### Surface energy and mean nearest-neighbour distance for a set of films that contain copper

For 12 films that contain copper, we calculated the surface energy and mean nearest-neighbour distance with PET-OMat-S, using UPET 0.3.1. The results are collected in the table below.

```json
[
  {"crystal": "MgCu2O3(010)", "crystal structure": "Pmmn", "film": "4.7 Å", "surface energy (J/m²)": 1.36, "mean nearest-neighbour distance (Å)": 2.025},
  {"crystal": "CsRb3CuIrC4(11-20)", "crystal structure": "P3m1", "film": "5.5 Å", "surface energy (J/m²)": 0.12, "mean nearest-neighbour distance (Å)": 2.116},
  {"crystal": "CuSi2P3(11-20)", "crystal structure": "P3m1", "film": "3.8 Å", "surface energy (J/m²)": 0.44, "mean nearest-neighbour distance (Å)": 2.190},
  {"crystal": "CoCuGe2(100)", "crystal structure": "Pmn2_1", "film": "7.0 Å", "surface energy (J/m²)": 1.28, "mean nearest-neighbour distance (Å)": 2.349},
  {"crystal": "ZrCuSiP(100)", "crystal structure": "P4/nmm", "film": "3.6 Å", "surface energy (J/m²)": 1.51, "mean nearest-neighbour distance (Å)": 2.389},
  {"crystal": "NiCu(11-20)", "crystal structure": "R-3m", "film": "6.3 Å", "surface energy (J/m²)": 2.13, "mean nearest-neighbour distance (Å)": 2.418},
  {"crystal": "Ni2Cu3(10-11)", "crystal structure": "R-3m", "film": "8.7 Å", "surface energy (J/m²)": 2.01, "mean nearest-neighbour distance (Å)": 2.454},
  {"crystal": "Al5Cu3Ir(010)", "crystal structure": "Imm2", "film": "19.5 Å", "surface energy (J/m²)": 1.12, "mean nearest-neighbour distance (Å)": 2.496},
  {"crystal": "Al4CuPt(110)", "crystal structure": "Cmme", "film": "6.7 Å", "surface energy (J/m²)": 1.10, "mean nearest-neighbour distance (Å)": 2.512},
  {"crystal": "SrNiCuAs2(100)", "crystal structure": "I-4m2", "film": "8.3 Å", "surface energy (J/m²)": 0.75, "mean nearest-neighbour distance (Å)": 2.513},
  {"crystal": "YCu2Ge2(100)", "crystal structure": "I4/mmm", "film": "6.0 Å", "surface energy (J/m²)": 1.33, "mean nearest-neighbour distance (Å)": 2.521},
  {"crystal": "Ti2Cu(100)", "crystal structure": "I4/mmm", "film": "5.8 Å", "surface energy (J/m²)": 1.98, "mean nearest-neighbour distance (Å)": 2.687}
]
```

We see no clear connection between the surface energy and the mean nearest-neighbour distance among these crystals. At the top of the range in mean nearest-neighbour distance sits Ti2Cu(100) with 2.687 Å, and at the bottom MgCu2O3(010) with 2.025 Å.